### Computed mean nearest-neighbour distance and minimum optical phonon frequency for a set of crystals of space group I-4

Listed here are 9 crystals of space group I-4 together with their mean nearest-neighbour distance and minimum optical phonon frequency, as calculated in SevenNet 0.13.0 at the SevenNet-0 level.

| crystal | mean nearest-neighbour distance (Å) | min. optical phonon at Γ (cm⁻¹) |
|---|---|---|
| Mg2SiSnN4 | 1.901 | 218.18 |
| Si9Ge | 2.370 | 147.34 |
| Mg2SiSnP4 | 2.380 | 107.16 |
| Mg2SiSnAs4 | 2.487 | 62.38 |
| BiAsO4 | 1.812 | 56.75 |
| K2BaGeO4 | 2.125 | 55.56 |
| Mg2SiSnSb4 | 2.706 | 43.06 |
| HfSi2GeO8 | 1.727 | −94.13 |
| TaOsBi2O8 | 1.973 | −99.24 |

Mg2SiSnSb4 has the largest mean nearest-neighbour distance in the table, at 2.706 Å, while HfSi2GeO8 has the smallest, at 1.727 Å. Knowing the minimum optical phonon frequency of a crystal in this set gives little indication of its mean nearest-neighbour distance.

A negative value in this table denotes an imaginary frequency, which indicates that the structure is not stable in this form. Not all of these crystals need be possible to make. Calculations like these do not decide that, and some exist only on paper.